Results for crystals of space group Pm that contain germanium: densities of states near the Fermi level

This table holds calculated densities of states near the Fermi level for 15 crystals of space group Pm that contain germanium. The calculations used r2SCAN and were run in VASP. For the structures, I used the result of a relaxation with PBE done before these runs. Mean atomic masses are taken from the formulas and are not calculated results.

\begin{tabular}{lrr}
\hline
crystal & mean atomic mass (u) & DOS within 0.2 eV of the Fermi level (states/eV per atom) \\
\hline
GeC & 42.3 & 0.21 \\
Pt4Si3Ge & 117.2 & 0.23 \\
Ni2Pd4SiGe2 & 79.6 & 0.24 \\
Pt3IrSi3Ge & 116.8 & 0.24 \\
PdPt3Si3Ge & 106.1 & 0.24 \\
NiPt5SiGe2 & 134.2 & 0.24 \\
Pd2Pt2SiGe3 & 106.1 & 0.26 \\
HfTi3Si3Ge & 59.9 & 0.27 \\
CoNi3Si2Ge2 & 54.6 & 0.28 \\
Ni3PtSiGe3 & 77.1 & 0.32 \\
Co2Pd4SiGe2 & 79.7 & 0.39 \\
Ta4Ge3C & 119.2 & 0.45 \\
GaFe3Mo3Ge & 74.7 & 0.49 \\
Hf2Ni2Si3Ge & 78.9 & 0.51 \\
AlFe3Mo3Ge & 69.4 & 0.53 \\
\hline
\end{tabular}

In this set, AlFe3Mo3Ge has the highest density of states near the Fermi level and GeC the lowest density of states near the Fermi level, with values of 0.53 states/eV per atom and 0.21 states/eV per atom. In this table, the density of states near the Fermi level and the mean atomic mass show no clear relation. I split the table into the 11 crystals that contain silicon and the others. The mean density of states near the Fermi level is 0.29 states/eV per atom in the first group and 0.42 states/eV per atom in the second.